## Listing of density and mean nearest-neighbour distance for crystals of space group I4/mmm

All values below come from MACE-MPA-0 calculations in MACE and give the density and mean nearest-neighbour distance of 11 crystals of space group I4/mmm.

\begin{tabular}{lrr}
\hline
crystal & density (g/cm³) & mean nearest-neighbour distance (Å) \\
\hline
Na2Mg5Sn3 & 3.3 & 3.009 \\
LaNi2Sn2 & 7.7 & 2.721 \\
HoFe2Sn2 & 8.7 & 2.703 \\
K2Na2H3Cl & 1.5 & 2.576 \\
Li2MnCl4 & 2.5 & 2.541 \\
Al2Ni5Cu & 7.5 & 2.510 \\
FeNi3 & 8.6 & 2.501 \\
Hf4Co4Si7 & 9.2 & 2.462 \\
Co & 8.8 & 2.434 \\
HfNb2CN2 & 9.8 & 2.209 \\
SnPb2O4 & 9.0 & 2.182 \\
\hline
\end{tabular}

The largest mean nearest-neighbour distance belongs to Na2Mg5Sn3 (3.009 Å), the smallest to SnPb2O4 (2.182 Å). Crystals with a larger mean nearest-neighbour distance tend to have a lower density. Exceptions exist, among them LaNi2Sn2 and Li2MnCl4. The mean nearest-neighbour distance of LaNi2Sn2 is larger (2.721 Å versus 2.541 Å), while its density is higher (7.7 g/cm³ versus 2.5 g/cm³). Another case: HoFe2Sn2 shows a larger mean nearest-neighbour distance than Al2Ni5Cu does (2.703 Å and 2.510 Å), and still its density, at 8.7 g/cm³, is higher than the 7.5 g/cm³ of Al2Ni5Cu.